**Calculated formation energy and mean nearest-neighbour distance of crystals of three elements**

Calculations with r2SCAN, carried out in GPAW 26.7.0, gave the formation energy and mean nearest-neighbour distance of 10 crystals of three elements shown in the table. The mean atomic mass was not calculated but followed directly from the formula of each crystal.

```
crystal	structure	formation energy (eV/atom)	mean nearest-neighbour distance (Å)	mean atomic mass (u)
CaHF	P4/nmm	-2.4299	2.3528	20
BeSnS2	P-4m2	-0.4945	2.3080	48
Co2CuSn	Heusler	0.2321	2.5454	75
LiInSe2	P3m1	-0.9656	2.5285	70
Si10GeSn5	P2	0.1300	2.4629	59
CuRu2Sn	Heusler	0.1277	2.6740	96
ZnAl6Hg	P4/mmm	0.1258	2.8158	53
Lu2YCd3	P-3m1	-0.3700	3.1437	129
NbMoN2	P6_3/mmc	-0.8950	2.1967	54
ZrTi6N7	C2/m	-1.9018	2.1036	34
```

In most cases, a larger mean nearest-neighbour distance was accompanied by a higher mean atomic mass. Compared with LiInSe2, ZnAl6Hg had a larger mean nearest-neighbour distance (2.8158 Å against 2.5285 Å) but a lower mean atomic mass (53 u against 70 u), contrary to the trend.

An additional deviation was observed between CaHF and NbMoN2. Compared with NbMoN2, CaHF showed a larger mean nearest-neighbour distance (2.3528 Å against 2.1967 Å), while its mean atomic mass was lower (20 u against 54 u). The mean nearest-neighbour distance ranged from 2.1036 Å for ZrTi6N7 to 3.1437 Å for Lu2YCd3.